### Minimum direct gap and formation energy across crystals of space group Pm

We calculate the minimum direct gap and formation energy of 10 crystals of space group Pm with PBEsol, running VASP 6.6.1, and collect the results in this table. Unlike the other columns, the mean atomic mass follows from the formula rather than from the calculations.

```
crystal      mean atomic mass (u)  minimum direct gap (eV)  formation energy (eV/atom)
Ca4ClF7                      27.4                    5.932                       -3.68
Sc2GaN3                      33.6                    2.682                       -1.29
YAlN2                        36.0                    0.939                       -1.40
YMgGaSnN4                    44.7                    0.879                       -0.71
NaAuH2S2                     47.7                    1.068                       -0.33
Zr3HfO8                      48.3                    4.349                       -3.57
BaCaHf2O6                    63.0                    3.763                       -3.43
Zr2TiPb3O9                   66.4                    2.770                       -2.51
ZrHfSnPb3O9                  76.9                    2.839                       -2.25
Ge6Te2Se3S                   80.0                    0.174                       -0.18
```

At -0.18 eV/atom, the formation energy of Ge6Te2Se3S is the highest in the table. Ca4ClF7 sits at the other end with -3.68 eV/atom. The minimum direct gap and the formation energy tend to move in opposite directions: a larger minimum direct gap usually comes with a lower formation energy. Sc2GaN3 and YAlN2 run against this tendency: Sc2GaN3 has the larger minimum direct gap (2.682 eV against 0.939 eV), yet its formation energy is higher (-1.29 eV/atom against -1.40 eV/atom). For the 4 crystals that contain oxygen, the formation energy averages -2.94 eV/atom, compared with -1.27 eV/atom for the rest.